Calculated values of formation energy and mean nearest-neighbour distance are given below for 10 crystals of space group R3. All calculations used PBEsol and were run in the unnamed code.

<table>
<tr><th>crystal</th><th>formation energy (eV/atom)</th><th>mean nearest-neighbour distance (Å)</th></tr>
<tr><td>Ga3InC6N12</td><td>-0.02</td><td>1.38</td></tr>
<tr><td>Mn2FeCuO6</td><td>-1.44</td><td>1.88</td></tr>
<tr><td>Mn2FeAgO6</td><td>-1.33</td><td>1.90</td></tr>
<tr><td>Mn2FeAuO6</td><td>-1.19</td><td>1.91</td></tr>
<tr><td>MgZnW2O6</td><td>-1.90</td><td>1.99</td></tr>
<tr><td>LiAgBi2O6</td><td>-0.91</td><td>2.14</td></tr>
<tr><td>Ce2SnPbO6</td><td>-2.41</td><td>2.24</td></tr>
<tr><td>Fe8Si7Ge</td><td>-0.58</td><td>2.27</td></tr>
<tr><td>Ni3IrSi4</td><td>-0.55</td><td>2.36</td></tr>
<tr><td>SrGeSb</td><td>-0.45</td><td>2.84</td></tr>
</table>

Ga3InC6N12 shows the highest formation energy in the table, at -0.02 eV/atom, whilst Ce2SnPbO6 shows the lowest, at -2.41 eV/atom. Comparing mean nearest-neighbour distance with formation energy across the table shows no obvious pattern. Ce2SnPbO6 and Fe8Si7Ge are almost level on mean nearest-neighbour distance, at 2.24 Å and 2.27 Å, yet the formation energy is -2.41 eV/atom for the one and -0.58 eV/atom for the other. Down one group of the periodic table, the formation energy climbs step by step: Mn2FeCuO6 -1.44 eV/atom, Mn2FeAgO6 -1.33 eV/atom, Mn2FeAuO6 -1.19 eV/atom. The 6 crystals that contain oxygen have a mean formation energy of -1.53 eV/atom, against -0.40 eV/atom for the remainder.